# Results for crystals of three elements: Poisson's ratio, volume per atom and density

The table below lists Poisson's ratio, volume per atom and density for 9 crystals of three elements, all calculated with LDA in the unnamed plane-wave code.

```
crystal                    Poisson's ratio  volume per atom (Å³)  density (g/cm³)
Ta2VN3 (R32)                        0.2217                 9.754             12.9
Mn4Co3Ni (P4/mmm)                   0.2979                10.847              8.7
Mn3Ge2Sn (P6/mmm)                   0.2471                14.861              8.0
CuGeAs (half-Heusler)               0.3822                16.796              7.0
ZrNb3O8 (Cmmm)                      0.3670                11.722              5.9
RbAgF3 (cubic perovskite)           0.3769                15.427              5.4
ScTiN2 (P4/mmm)                     0.2022                 9.868              5.1
CaMoO4 (I4_1/a)                     0.3227                12.154              4.6
V2Mn2O7 (C2/m)                      0.3492                11.527              4.2
```

For the Poisson's ratio, the extremes are CuGeAs (0.3822) and ScTiN2 (0.2022). There is a clear tendency in the table for a larger volume per atom to come with a higher Poisson's ratio. The tendency does not hold for Mn3Ge2Sn compared with V2Mn2O7. Although the volume per atom of Mn3Ge2Sn is larger, at 14.861 Å³ against 11.527 Å³, its Poisson's ratio of 0.2471 is lower than the 0.3492 of V2Mn2O7.